This table lists the Fermi velocity, net spin moment per atom and degree of spin polarisation near the Fermi level of 12 crystals of two elements, calculated with PBEsol in CP2K 2026.2. The geometries used here were obtained from an earlier relaxation with PBE. Mean atomic masses are derived from the formulas and do not depend on the calculations.

| crystal | structure | mean Fermi velocity (×10⁵ m/s) | net moment per atom (μB) | mean atomic mass (u) | degree of spin polarisation (%) |
|---|---|---|---|---|---|
| NiPd | WC type | 2.0 | 0.6 | 83 | 83.15 |
| CoAg | WC type | 3.2 | 0.9 | 83 | 72.61 |
| Ni3Cu | I4/mmm | 2.1 | 0.4 | 60 | 70.86 |
| Co3Cu | P-6m2 | 2.8 | 1.2 | 60 | 67.68 |
| FeCo3 | P-6m2 | 2.6 | 1.9 | 58 | 66.76 |
| CoPt | P4/mmm | 3.8 | 1.2 | 127 | 65.78 |
| Co2Pd | CdI2 type | 3.7 | 1.3 | 75 | 61.47 |
| MnGa | P4/mmm | 5.2 | 1.3 | 62 | 30.56 |
| MnPt3 | Cu3Au type | 4.2 | 1.1 | 160 | 23.96 |
| AlCo | WC type | 4.6 | 0.3 | 43 | 22.64 |
| FeRu | R-3m | 3.9 | 1.0 | 78 | 7.56 |
| CrSi2 | fluorite | 5.7 | 0.9 | 36 | 1.84 |

Of the crystals listed, NiPd has the highest degree of spin polarisation near the Fermi level (83.15 %) and CrSi2 the lowest (1.84 %). Crystals with a higher degree of spin polarisation near the Fermi level tend to have a lower Fermi velocity, although the relation is not strict.

The tendency does not hold for MnGa and FeRu. Although the degree of spin polarisation near the Fermi level of MnGa is higher (30.56 % compared with 7.56 %), its Fermi velocity, 5.2 ×10⁵ m/s, is higher than that of FeRu, 3.9 ×10⁵ m/s. CoAg and FeCo3 also do not follow the tendency. The degree of spin polarisation near the Fermi level of CoAg is 72.61 % and that of FeCo3 is 66.76 %, so CoAg has the higher degree of spin polarisation near the Fermi level. Its Fermi velocity, however, is 3.2 ×10⁵ m/s, which is higher than the 2.6 ×10⁵ m/s of FeCo3.